**Summary of formation energy and density across crystals of four elements**

Entries: 16 crystals of four elements. Columns: formation energy and density, as calculated with LDA in VASP. The mean atomic mass is not a calculated result. It follows from the formula.

| crystal | formation energy (eV/atom) | mean atomic mass (u) | density (g/cm³) |
|---|---|---|---|
| MnCo2Ni2W3 (Fmm2) | -0.02 | 105.21 | 14.626 |
| Ni4CuAuSn2 (R-3m) | -0.17 | 91.59 | 11.544 |
| CdHgAsI (R3m) | -0.24 | 128.71 | 6.720 |
| LiCdAu2Pd4 (Pmmm) | -0.25 | 117.37 | 12.989 |
| AlGa2InP4 (Pm) | -0.39 | 50.64 | 4.002 |
| CoNi2IrSi8 (C2/m) | -0.54 | 49.43 | 6.201 |
| Ti2Pt2SiGe (P-4m2) | -0.95 | 97.77 | 9.749 |
| Mg3Zn4CdS8 (Pm) | -1.08 | 43.96 | 3.563 |
| Sb4TeSO4 (Cmmm) | -1.09 | 71.07 | 7.071 |
| LuNbSe2O2 (P-4m2) | -1.53 | 76.30 | 6.897 |
| In2Cd3SiO8 (Cm) | -1.68 | 51.64 | 6.769 |
| HfTi2N2O (I4mm) | -2.39 | 53.04 | 8.839 |
| Cs2TlNiF6 (Fm-3m) | -2.39 | 64.29 | 6.470 |
| Sc2MnAlO6 (P4/mmm) | -2.87 | 26.78 | 4.756 |
| Ba4TiSnO8 (C2/m) | -3.05 | 60.28 | 6.517 |
| KZr2AlO6 (Amm2) | -3.14 | 34.45 | 3.282 |

The density and the mean atomic mass tend to rise together, with some exceptions. Not every pair follows this. For Ni4CuAuSn2 the density is 11.544 g/cm³, for CdHgAsI it is 6.720 g/cm³, yet the mean atomic mass of Ni4CuAuSn2, at 91.59 u, is lower than the 128.71 u of CdHgAsI. Density equals mean atomic mass over volume per atom. CdHgAsI has heavier atoms than Ni4CuAuSn2, but they take up 31.81 Å³ against 13.17 Å³, and that is why CdHgAsI ends up less dense. The density ranges from 3.282 g/cm³ for KZr2AlO6 to 14.626 g/cm³ for MnCo2Ni2W3. The 3 crystals that contain aluminium have a mean density of 4.013 g/cm³. The others average 8.304 g/cm³. A similar density does not ensure a similar mean atomic mass: CdHgAsI and In2Cd3SiO8 have 6.720 g/cm³ and 6.769 g/cm³, yet 128.71 u and 51.64 u.